# Computed degree of spin polarisation near the Fermi level and maximum atomic spin moment of selected crystals with the rock-salt structure

Listed here are 7 crystals with the rock-salt structure with their degree of spin polarisation near the Fermi level and maximum atomic spin moment. The values were calculated with LDA, using PySCF. All structures used here had first been relaxed with PBE. The mean atomic mass is not a calculated result but follows directly from the formula.

```
crystal	degree of spin polarisation (%)	mean atomic mass (u)	max. spin moment of an atom (μB)
PrN	99.23	77.46	2.273
TmN	98.18	91.47	1.758
NdS	90.95	88.15	3.833
TmSb	89.31	145.34	1.539
DyBi	95.18	185.74	4.952
NdSe	92.46	111.61	3.845
ErSb	96.54	144.51	2.646
```

At one end of the range stands DyBi, with a maximum atomic spin moment of 4.952 μB. At the other stands TmSb, with 1.539 μB. No consistent connection between the mean atomic mass and the maximum atomic spin moment can be seen among these crystals.